**Mean nearest-neighbour distance, density of states near the Fermi level and density across a set of crystals of three elements**

Using VASP 6.6.1 at the rSCAN level, we computed the mean nearest-neighbour distance, density of states near the Fermi level and density of 10 crystals of three elements. The table collects these results. The mean atomic mass is included for comparison. It is taken from the formula and does not depend on the calculations.

\begin{tabular}{lrrrrr}
\hline
crystal & structure & mean atomic mass (u) & mean nearest-neighbour distance (Å) & DOS within 0.2 eV of the Fermi level (states/eV per atom) & density (g/cm³) \\
\hline
Pt4GeSn & P-6m2 & 161.9 & 2.65 & 0.52 & 16.543 \\
PdWGe & P-62m & 121.0 & 2.48 & 0.62 & 13.363 \\
HfSnSe4 & Cmmm & 102.2 & 2.64 & 0.13 & 6.378 \\
CdPbP2 & P-4m2 & 95.4 & 2.58 & 0.07 & 5.859 \\
MnCo2Pb & Heusler & 95.0 & 2.62 & 0.57 & 11.361 \\
InNi2Sn & Heusler & 87.7 & 2.71 & 0.31 & 9.506 \\
HfSnS4 & Cmmm & 70.9 & 2.50 & 0.03 & 5.181 \\
Al2NiCu & P-6m2 & 44.1 & 2.48 & 0.36 & 5.750 \\
VMoC2 & P-3m1 & 42.7 & 2.13 & 0.76 & 7.178 \\
TiNbN2 & C2/m & 42.2 & 2.14 & 0.41 & 6.843 \\
\hline
\end{tabular}

Crystals with a higher density of states near the Fermi level mostly have a higher density as well, although this is a tendency rather than a strict rule. The tendency does not hold for VMoC2 and Pt4GeSn. The density of states near the Fermi level of VMoC2 is higher, 0.76 states/eV per atom against 0.52 states/eV per atom, but its density, 7.178 g/cm³, is lower than that of Pt4GeSn, 16.543 g/cm³.